For 9 crystals of space group R3m, the formation energy and mean nearest-neighbour distance were calculated with optB88-vdW, using SIESTA, and are summarised in the table. Mean atomic masses are given for reference and were obtained from the formulae, not from the calculations.

```
crystal     formation energy (eV/atom)  mean nearest-neighbour distance (Å)  mean atomic mass (u)
Zn2SeS                           -0.83                               2.3995                    60
Al7Sb3P4                         -0.46                               2.4765                    48
InAuNCl                           0.04                               2.4985                    90
Mg4CdSe2S3                       -1.43                               2.5037                    46
AlIn4P5                          -0.31                               2.5304                    64
Ga2In2As3P                       -0.28                               2.5418                    78
AlCu2Ag                          -0.06                               2.5706                    65
GaInTeSe                         -0.41                               2.6834                    98
GaTlTeSe                         -0.24                               2.7201                   120
```

Values of the mean nearest-neighbour distance range from 2.3995 Å for Zn2SeS to 2.7201 Å for GaTlTeSe. Crystals with a larger mean nearest-neighbour distance tend to have a higher mean atomic mass as well, though not without exceptions.

The tendency does not hold for Mg4CdSe2S3 compared with Zn2SeS. With mean nearest-neighbour distance values of 2.5037 Å and 2.3995 Å, their mean atomic masses are 46 u and 60 u, so the mean atomic mass of Mg4CdSe2S3 is lower. For InAuNCl (2.4985 Å) and Mg4CdSe2S3 (2.5037 Å), the mean nearest-neighbour distance is nearly the same, whereas the mean atomic mass is 90 u for the former and 46 u for the latter.

Some of the crystals considered exist only on paper. Calculations of this kind do not settle whether all of them can be made.